We calculated the formation energy and density of 9 crystals that contain zirconium. The method was LDA, and the program was SIESTA 5.4.2. The mean atomic mass is given for reference. It is obtained from the formula, not from the calculations.

| crystal | structure | mean atomic mass (u) | formation energy (eV/atom) | density (g/cm³) |
|---|---|---|---|---|
| ZrPt3Te3Se5 | P3m1 | 121.18 | -0.55 | 8.8 |
| ZrPd2Si2 | I4/mmm | 72.05 | -0.87 | 7.8 |
| Zr2TeSe | Amm2 | 97.25 | -1.17 | 7.6 |
| ZrSnTe4 | P2/m | 120.06 | -0.47 | 6.7 |
| BaSrZrPdO6 | F-43m | 51.86 | -2.88 | 6.7 |
| CaZr2PbO6 | I-42m | 52.57 | -3.32 | 6.6 |
| Zr2SiGe | Pmmm | 70.79 | -0.67 | 6.6 |
| ZrSnS4 | C2/m | 56.36 | -1.19 | 4.4 |
| ZrSi6Ge3C4 | R3m | 37.55 | 0.07 | 4.4 |

Compare ZrSnTe4 and Zr2SiGe. Their densities are 6.7 g/cm³ and 6.6 g/cm³, nearly equal. Their mean atomic masses are 120.06 u and 70.79 u, clearly different. There is a tendency for density and mean atomic mass to move in the same direction. Crystals with a higher density mostly show a higher mean atomic mass. An example against the trend is ZrPd2Si2. Its density of 7.8 g/cm³ exceeds the 6.7 g/cm³ of ZrSnTe4. Its mean atomic mass of 72.05 u is nonetheless lower than that of ZrSnTe4, which is 120.06 u. The volume per atom is 29.71 Å³ in ZrSnTe4 and 15.25 Å³ in ZrPd2Si2. This explains why ZrSnTe4 is the less dense of the two despite its heavier atoms. Density is the ratio of mean atomic mass to volume per atom, and the volume term dominates here. The tendency also fails for BaSrZrPdO6 compared with Zr2SiGe. The density is 6.7 g/cm³ for BaSrZrPdO6 and 6.6 g/cm³ for Zr2SiGe, so BaSrZrPdO6 has the higher density. The mean atomic mass is 51.86 u for BaSrZrPdO6 and 70.79 u for Zr2SiGe, so that of BaSrZrPdO6 is lower. The 3 crystals that contain tellurium have a mean density of 7.7 g/cm³. For the others, the mean is 6.1 g/cm³.

Volumes from LDA tend to be slightly smaller than measured volumes. As a result, the calculated densities are slightly too high. Whether every crystal listed here can be made is not shown by these calculations. Some are known only on paper.